# Table of change in volume per atom and distance to the site's neighbours: germanium-doped crystals that contain oxygen

This page collects calculated values of change in volume per atom and distance to the site's neighbours for 16 germanium-doped crystals that contain oxygen. All calculations were carried out in LAMMPS with rigid-ion Morse.

```
crystal	crystal structure	defect	change in volume (%)	mean distance to neighbours (Å)
MgSiO3	Imm2	Ge-doped, cell of 30 atoms	1.5	1.881
Ba2SnO4	I4/mmm	Ge-doped, cell of 35 atoms	-2.3	1.938
Mg2SiSnO6	R3	Ge-doped, cell of 70 atoms	0.5	1.888
ZrSiO4	I4_1/amd	Ge-doped, cell of 36 atoms	1.4	1.685
SiO2	P1	Ge-doped, cell of 24 atoms	2.9	1.713
Si3SnO8	C2/m	Ge-doped, cell of 36 atoms	1.0	1.888
TiO2	I4_1/amd	Ge-doped, cell of 54 atoms	-0.6	1.910
MnSnO3	R3c	Ge-doped, cell of 40 atoms	-1.9	1.931
Ca2SnO4	Pbam	Ge-doped, cell of 56 atoms	-1.1	1.935
Ba3SiO5	I4/mcm	Ge-doped, cell of 72 atoms	0.5	1.689
Al2SiO5	P-1	Ge-doped, cell of 32 atoms	1.6	1.700
SnSiO4	P-42_1m	Ge-doped, cell of 24 atoms	-2.9	1.908
Ni2SiO4	spinel	Ge-doped, cell of 28 atoms	1.8	1.725
ZnSnO3	R3c	Ge-doped, cell of 40 atoms	-1.8	1.931
CaLi2SiO4	I-42m	Ge-doped, cell of 32 atoms	1.5	1.699
SnO2	P4_2/mnm	Ge-doped, cell of 24 atoms	-2.8	1.939
```

Taken as a whole, the entries with a larger distance to the site's neighbours show a smaller change in volume per atom in most cases. One departure concerns Ge-doped MgSiO3 and Ge-doped Ba3SiO5. The distance to the site's neighbours is 1.881 Å for Ge-doped MgSiO3 and 1.689 Å for Ge-doped Ba3SiO5, while the change in volume per atom is 1.5 % and 0.5 % respectively, so the change in volume per atom of Ge-doped MgSiO3 is larger despite the larger distance to the site's neighbours. Averaged over the 8 crystals that contain tin, the distance to the site's neighbours is 1.920 Å. The remaining crystals average 1.750 Å.